### Table of maximum atomic spin moment, outward shift of the neighbours and maximum shift of a host atom for a set of point defects in crystals that contain copper

We ran LDA calculations in VASP for 6 point defects in crystals that contain copper. The table gives the resulting maximum atomic spin moment, outward shift of the neighbours and maximum shift of a host atom for each of them.

```
crystal,crystal structure,defect,max. spin moment of an atom (μB),mean outward shift of neighbours (Å),max. shift of a host atom (Å)
TaCo3CuW,R3m,"Co-on-Ta antisite, cell of 24 atoms",0.69,-0.05,0.3
CdCu2O4,I4_1/amd,"Cd vacancy, cell of 27 atoms",0.25,0.08,0.1
Mg4CdCuO6,P2/m,"O vacancy (site 4 of 4), cell of 23 atoms",0.00,0.17,0.2
EuCuAs,P6_3/mmc,"Cu-on-As antisite, cell of 24 atoms",6.55,0.01,0.0
Al2CoCu,P4/mmm,"Co-on-Al antisite, cell of 32 atoms",0.77,-0.03,0.1
CoNiCu,P3m1,"Cu-on-Co antisite, cell of 27 atoms",1.45,0.02,0.0
```

There is a general tendency for a larger maximum atomic spin moment to come with a smaller maximum shift of a host atom, with some exceptions. Not every crystal fits, though. The Co-on-Ta antisite in TaCo3CuW has a maximum atomic spin moment of 0.69 μB against 0.25 μB for the Cd vacancy in CdCu2O4, but its maximum shift of a host atom, at 0.3 Å, is larger than the 0.1 Å of the Cd vacancy in CdCu2O4.